**Hydrogen interstitials: maximum shift of a host atom, defect formation energy and density of states near the Fermi level**

Using PBEsol as implemented in GPAW 26.7.0, we obtain the maximum shift of a host atom, defect formation energy and density of states near the Fermi level of 13 hydrogen interstitials, shown in the table.

```
crystal      crystal structure                                                                   defect  max. shift of a host atom (Å)  defect formation energy (eV)  DOS within 0.4 eV of the Fermi level (states/eV per atom)
SiGe2C                  Pmn2_1                                         H interstitial, cell of 33 atoms                          1.530                           0.3                                                        0.2
Si2GeC                    P3m1                                         H interstitial, cell of 33 atoms                          0.672                           0.3                                                        0.2
Ge3Sn                      R3m                                         H interstitial, cell of 29 atoms                          0.475                           1.1                                                        0.2
In2Au             antifluorite                                         H interstitial, cell of 25 atoms                          0.235                           0.9                                                        0.3
InN                  rock salt                                         H interstitial, cell of 33 atoms                          0.230                           1.0                                                        0.1
Si4GeSn2C5                P3m1                                         H interstitial, cell of 37 atoms                          0.191                           0.3                                                        0.1
W2Mo2Si5Ge3                 Pm                                         H interstitial, cell of 25 atoms                          0.170                           1.1                                                        0.2
HfGe2                     Cmcm                                         H interstitial, cell of 31 atoms                          0.169                           1.0                                                        0.3
MoSi2                   I4/mmm                                         H interstitial, cell of 28 atoms                          0.153                           1.2                                                        0.1
WSi2                    I4/mmm                                         H interstitial, cell of 28 atoms                          0.151                           1.4                                                        0.2
ZrCuSiP                 P4/nmm                                         H interstitial, cell of 33 atoms                          0.142                           0.8                                                        0.2
LuH2                    I4/mmm  H interstitial, −2% biaxial strain in the (001) plane, cell of 25 atoms                          0.046                          −0.4                                                        0.2
HfH2                    I4/mmm                                         H interstitial, cell of 49 atoms                          0.036                           0.4                                                        0.2
```

The largest maximum shift of a host atom belongs to the H interstitial in SiGe2C, with 1.530 Å. At the other end, the maximum shift of a host atom of the H interstitial in HfH2 is smallest, with 0.036 Å. We find no clear connection between the maximum shift of a host atom and the defect formation energy of these crystals.

We consider neutral defects only, and the energies assume atoms exchanged with the pure elements.